The table lists the distance to the site's neighbours and change in volume per atom of 17 point defects in crystals that contain tellurium, which we calculate with rev-vdW-DF2 in Quantum ESPRESSO.

| crystal | crystal structure | defect | mean distance to neighbours (Å) | change in volume (%) |
|---|---|---|---|---|
| WSnTe4 | P-6m2 | 25% Sb | 2.79 | −5.3 |
| ZrMoTe4 | P-6m2 | 25% Br | 2.70 | −2.0 |
| WMoTe3S | P3m1 | 16.7% Sb | 2.84 | −1.4 |
| ScGe2BiTe5 | R3m | 25% Al | 2.75 | −1.3 |
| WMoTe2Se2 | P3m1 | 25% Sb | 2.86 | −1.3 |
| HfTe2 | CdI2 type | 25% Ta, −2.4% biaxial strain in the (0001) plane | 2.82 | −0.7 |
| Ge2As2Te5 | P-3m1 | 5% Bi | 2.95 | −0.6 |
| ZnSnTeSe | P3m1 | Al-doped, cell of 32 atoms | 2.57 | −0.3 |
| GaGe2SbTe5 | P3m1 | Zn-doped, cell of 36 atoms | 2.96 | 0.0 |
| TaMoTe2Se2 | P3m1 | 25% Bi, +1.2% biaxial strain in the (0001) plane | 2.97 | 0.0 |
| TiWTe4 | P-6m2 | 25% Bi | 3.06 | 0.3 |
| Mo4Te3Se4S | P3m1 | Ta-doped, cell of 36 atoms | 2.67 | 0.4 |
| TaWTe2Se2 | P3m1 | Sb-doped, cell of 24 atoms | 2.75 | 0.5 |
| AlInTeSe | P3m1 | 25% Sb | 2.65 | 1.6 |
| Mo2Te3S | P3m1 | Sb-doped, cell of 24 atoms | 2.75 | 1.8 |
| TiTe2 | CdI2 type | 25% Bi, −1.6% biaxial strain in the (0001) plane | 2.98 | 1.8 |
| WMoTe2S2 | P3m1 | Bi-doped, cell of 24 atoms | 2.89 | 4.1 |

For these crystals, the distance to the site's neighbours tells us little about the change in volume per atom: the two show no clear relation. The change in volume per atom ranges from −5.3 % for WSnTe4 with 25% Sb to 4.1 % for Bi-doped WMoTe2S2. Averaged over the 4 crystals that contain sulfur, the change in volume per atom is 1.2 %, against −0.6 % for the remaining crystals.